# Crystals of space group P4/nmm: Poisson's ratio, formation energy, density and lattice parameter a

Listed are 7 crystals of space group P4/nmm with their Poisson's ratio, formation energy, density and lattice parameter a, all computed at the HSE06 level in the unnamed code.

```
crystal  Poisson's ratio  formation energy (eV/atom)  density (g/cm³)   a (Å)
TaPd               0.322                     -0.5027            14.59  3.2773
TaNbN              0.312                     -0.7837            12.30  3.1283
ScHfSn             0.302                     -0.5696             8.09  4.2444
ZrNiGe2            0.265                     -0.6190             7.63  3.8301
TaCrN              0.243                     -0.5470            12.55  2.9804
ZrCoGe2            0.226                     -0.4630             7.74  3.7834
TaNbAl6            0.174                     -0.4607             5.76  3.8312
```

A higher density tends to go with a higher Poisson's ratio. The tendency fails for TaCrN compared with ScHfSn: density 12.55 g/cm³ against 8.09 g/cm³, yet Poisson's ratio 0.243 against 0.302, so its Poisson's ratio is lower despite its higher density. The highest Poisson's ratio belongs to TaPd (0.322), the lowest Poisson's ratio to TaNbAl6 (0.174).